### Band gaps of crystals that contain sodium: calculated values

Calculations with WC in Quantum ESPRESSO were made for 18 crystals that contain sodium, and the band gaps obtained from them are listed below. The atomic positions and cells had been relaxed with PBEsol before the present calculations were made. Unlike the other columns, the mean atomic mass was not calculated but taken from the chemical formula.

```json
[
  {"crystal": "Na2AlH4ClO4", "structure": "P4/nmm", "band gap (eV)": 4.5, "mean atomic mass (u)": 14.7},
  {"crystal": "NaLi5S3", "structure": "Imm2", "band gap (eV)": 3.3, "mean atomic mass (u)": 17.1},
  {"crystal": "NaO", "structure": "P-62m", "band gap (eV)": 1.9, "mean atomic mass (u)": 19.5},
  {"crystal": "NaLi5Br2Cl4", "structure": "C2/m", "band gap (eV)": 5.1, "mean atomic mass (u)": 29.9},
  {"crystal": "Na8HfO6", "structure": "R-3", "band gap (eV)": 2.6, "mean atomic mass (u)": 30.6},
  {"crystal": "NaAsCO", "structure": "R3m", "band gap (eV)": 2.9, "mean atomic mass (u)": 31.5},
  {"crystal": "NaTi2PC", "structure": "P4mm", "band gap (eV)": 0.0, "mean atomic mass (u)": 32.3},
  {"crystal": "NaNbO3", "structure": "P4mm", "band gap (eV)": 1.7, "mean atomic mass (u)": 32.8},
  {"crystal": "NaMgAs", "structure": "P4/nmm", "band gap (eV)": 1.0, "mean atomic mass (u)": 40.7},
  {"crystal": "NaTi2AsC", "structure": "P4mm", "band gap (eV)": 0.0, "mean atomic mass (u)": 41.1},
  {"crystal": "Rb2KNaS6", "structure": "Cm", "band gap (eV)": 1.3, "mean atomic mass (u)": 42.5},
  {"crystal": "Na2Zn2SeC", "structure": "P4mm", "band gap (eV)": 0.5, "mean atomic mass (u)": 44.6},
  {"crystal": "NaInS2", "structure": "R-3m", "band gap (eV)": 1.8, "mean atomic mass (u)": 50.5},
  {"crystal": "NaInO", "structure": "P4/mmm", "band gap (eV)": 0.0, "mean atomic mass (u)": 51.3},
  {"crystal": "NaLiBi2O6", "structure": "R3", "band gap (eV)": 0.7, "mean atomic mass (u)": 54.4},
  {"crystal": "NaAgBi2O6", "structure": "R3", "band gap (eV)": 0.0, "mean atomic mass (u)": 64.5},
  {"crystal": "NaTa2BiO6", "structure": "Fm-3m", "band gap (eV)": 0.0, "mean atomic mass (u)": 69.0},
  {"crystal": "NaAg4Bi2", "structure": "R-3m", "band gap (eV)": 0.0, "mean atomic mass (u)": 124.6}
]
```

As a tendency, the mean atomic mass decreased across the table as the band gap increased. This did not hold for NaInS2 and NaTi2PC. The band gap of NaInS2 was larger (1.8 eV against 0.0 eV), while its mean atomic mass was higher (50.5 u against 32.3 u). Crystals that contain lithium, of which there were 3, had a mean band gap of 3.0 eV, compared with 1.2 eV for all others.

It is common for WC to give band gaps that are smaller than those measured. Such calculations left open whether all these crystals could be made. Some of them had never existed except on paper.